## Results for point defects in crystals that contain oxygen: gap between filled and empty levels, distance to the site's neighbours and change in volume per atom

With the unnamed code, the gap between filled and empty levels, distance to the site's neighbours and change in volume per atom were computed at the HSE12 level for 9 point defects in crystals that contain oxygen, which are collected in the following table.

| crystal | crystal structure | defect | gap between filled and empty levels (eV) | mean distance to neighbours (Å) | change in volume (%) |
|---|---|---|---|---|---|
| BaGeB2O6 | R-3 | 25% Al | 5.74 | 1.76 | 4.149 |
| Ga2O3 | C2/m | Fe-doped, cell of 40 atoms | 4.78 | 2.03 | 0.440 |
| Zn2BiSbO6 | R-3 | Se-doped, cell of 30 atoms | 4.13 | 2.61 | 8.687 |
| Ca2Ta2O7 | Fd-3m | S-doped, cell of 44 atoms | 3.67 | 2.34 | 2.674 |
| ZnO | rock salt | Se-doped, cell of 54 atoms | 2.59 | 2.36 | 3.443 |
| Zr3TiO8 | P-43m | Bi-doped, cell of 48 atoms | 1.71 | 2.08 | 1.890 |
| GaCuO2 | Pna2_1 | Al-doped, cell of 32 atoms | 1.69 | 1.76 | −0.705 |
| LaCuO2 | R-3m | 12.5% Cd | 0.95 | 2.13 | 1.602 |
| Ca3SnO | Pm-3m | Si-doped, cell of 40 atoms | 0.59 | 3.36 | −0.955 |

At the upper end of the range of gap between filled and empty levels lies BaGeB2O6 with 25% Al with 5.74 eV. At the lower end lies Si-doped Ca3SnO with 0.59 eV. In general, a larger gap between filled and empty levels goes with a larger change in volume per atom in this table, although the relation does not hold for every pair. An exception to this tendency is Fe-doped Ga2O3: its gap between filled and empty levels is larger than that of Se-doped ZnO (4.78 eV against 2.59 eV), yet its change in volume per atom is smaller (0.440 % against 3.443 %).